The change in volume per atom, distance to the site's neighbours and maximum gap near the Fermi level of point defects in crystals that contain carbon from calculations

For 14 point defects in crystals that contain carbon, we compute the change in volume per atom, distance to the site's neighbours and maximum gap near the Fermi level with PBEsol, using VASP, and collect the results in the table below.

| crystal | crystal structure | defect | change in volume (%) | mean distance to neighbours (Å) | max. gap near the Fermi level (eV) |
|---|---|---|---|---|---|
| CaC2 | C2/c | N-doped, cell of 24 atoms | -2.108 | 1.19 | 1.4 |
| C | I4_1/amd | O-doped, −1% biaxial strain in the (001) plane, cell of 32 atoms | 1.129 | 1.71 | 1.4 |
| Si2C3 | R-3m | 5.56% B | 1.233 | 1.89 | 0.6 |
| Si3SnC4 | P3m1 | 6.25% N | -0.464 | 1.96 | 0.2 |
| SiC | wurtzite | 5.56% Al, −0.5% biaxial strain in the (0001) plane | 0.534 | 1.97 | 2.0 |
| Si4SnC5 | R3m | Al-doped, cell of 40 atoms | 0.656 | 1.99 | 0.8 |
| HfC | P6_3mc | 25% V | -0.402 | 1.99 | 0.4 |
| VGaC2 | R3m | Nb-doped, cell of 28 atoms | 1.610 | 2.05 | 0.5 |
| Si6SnC7 | R3m | 4.76% P | 2.689 | 2.19 | 0.5 |
| SnC | P6_3mc | 6.25% N | 0.251 | 2.20 | 0.2 |
| LiCSN | P6_3mc | Pb-doped, cell of 32 atoms | 6.996 | 2.31 | 2.5 |
| HfSiC2 | P3m1 | 8.33% P | 3.938 | 2.43 | 1.0 |
| CsY2AsC | P4mm | Si-doped, cell of 30 atoms | 4.533 | 2.82 | 0.3 |
| Pb2CBr2O3 | P4/mbm | Cl-doped, cell of 32 atoms | -0.900 | 3.50 | 2.8 |

The maximum gap near the Fermi level does not follow the distance to the site's neighbours in any clear way here. With a distance to the site's neighbours of 1.97 Å for SiC with 5.56% Al and 1.99 Å for HfC with 25% V, the two crystals are almost equal in this respect, yet the maximum gap near the Fermi level is 2.0 eV for SiC with 5.56% Al and 0.4 eV for HfC with 25% V.